We calculated the longitudinal speed of sound, Young's modulus, Debye temperature and lattice parameter a of 17 crystals of the Cu3Au type with LDA as implemented in GPAW, and the table that follows reports the values obtained.

| crystal | longitudinal speed of sound (km/s) | Young's modulus (GPa) | elastic Debye temperature (K) | a (Å) |
|---|---|---|---|---|
| Ag3Sn | 3.8 | 78.16 | 212.29 | 4.1215 |
| InAg3 | 3.9 | 82.06 | 217.46 | 4.0848 |
| Mg3Ni | 5.8 | 86.85 | 416.39 | 4.0355 |
| Cd3Ni | 4.0 | 94.36 | 244.95 | 4.0240 |
| Ag3Au | 3.9 | 105.21 | 224.26 | 4.0154 |
| CuAu3 | 3.7 | 109.70 | 201.88 | 3.9609 |
| Al3Rh | 6.4 | 140.02 | 428.13 | 3.8184 |
| Pd3Pb | 4.3 | 158.35 | 275.14 | 3.9985 |
| Al3Co | 7.3 | 181.33 | 560.08 | 3.7288 |
| Pd3Sn | 4.9 | 188.78 | 327.78 | 3.9387 |
| InPt3 | 4.3 | 209.27 | 272.57 | 3.9598 |
| Ni3Sn | 5.8 | 249.32 | 445.09 | 3.6333 |
| AlCo3 | 6.7 | 254.69 | 526.01 | 3.4684 |
| AgMo3 | 6.0 | 274.65 | 416.52 | 3.9160 |
| TiRh3 | 6.6 | 382.61 | 515.53 | 3.7758 |
| TaRh3 | 6.1 | 447.34 | 480.24 | 3.8247 |
| VRh3 | 6.9 | 457.80 | 561.61 | 3.7331 |

As a rule, though not without exceptions, the crystals with a higher Debye temperature are those with a smaller lattice parameter a. An exception to the trend appears when Mg3Ni is compared with CuAu3. The Debye temperature of Mg3Ni, 416.39 K, is higher than that of CuAu3, 201.88 K, and still its lattice parameter a is larger, 4.0355 Å against 3.9609 Å. In the results for TiRh3 and Ni3Sn, the expected ordering is broken once more, as the lattice parameter a of TiRh3, 3.7758 Å, is larger than the 3.6333 Å of Ni3Sn, even though TiRh3 has the higher Debye temperature, with 515.53 K compared with 445.09 K.